Magnesium-doped crystals: calculated substitution energy, distance to the site's neighbours, maximum atomic spin moment and change in volume per atom

For 6 magnesium-doped crystals, we calculated the substitution energy, distance to the site's neighbours, maximum atomic spin moment and change in volume per atom with PBEsol, using VASP, and collect the results in the following table.

```
crystal   crystal structure                                                               defect  substitution energy (eV)  mean distance to neighbours (Å)  max. spin moment of an atom (μB)  change in volume (%)
Ba2CoWO6              Fm-3m                                           Mg-doped, cell of 40 atoms                    -4.482                           2.0841                             2.592                   0.5
RbMnSb               P4/nmm  Mg-doped, −1.5% biaxial strain in the (001) plane, cell of 24 atoms                    -0.919                           2.8226                             3.815                   0.5
MnNi6Pt               Fm-3m                                           Mg-doped, cell of 32 atoms                    -0.329                           2.5621                             3.421                   0.6
GaHO2                Pmn2_1                                           Mg-doped, cell of 32 atoms                     0.517                           2.0658                             0.145                   1.2
Al4GeO8                C2/m                                           Mg-doped, cell of 26 atoms                     3.250                           2.0437                             0.191                   2.3
AlN                wurtzite                                           Mg-doped, cell of 36 atoms                     3.420                           2.0393                             0.136                   1.3
```

At the two ends of the range in substitution energy are Mg-doped AlN, with 3.420 eV, and Mg-doped Ba2CoWO6, with -4.482 eV. Looking down the table, one sees that the change in volume per atom mostly follows the substitution energy: crystals with a higher substitution energy usually have a larger change in volume per atom. A comparison of Mg-doped AlN with Mg-doped Al4GeO8 runs against this tendency: Mg-doped AlN has a higher substitution energy (3.420 eV against 3.250 eV), and yet its change in volume per atom, 1.3 %, is smaller than the 2.3 % of Mg-doped Al4GeO8.

Each defect is neutral, and its energy is computed for atoms exchanged with the pure elements.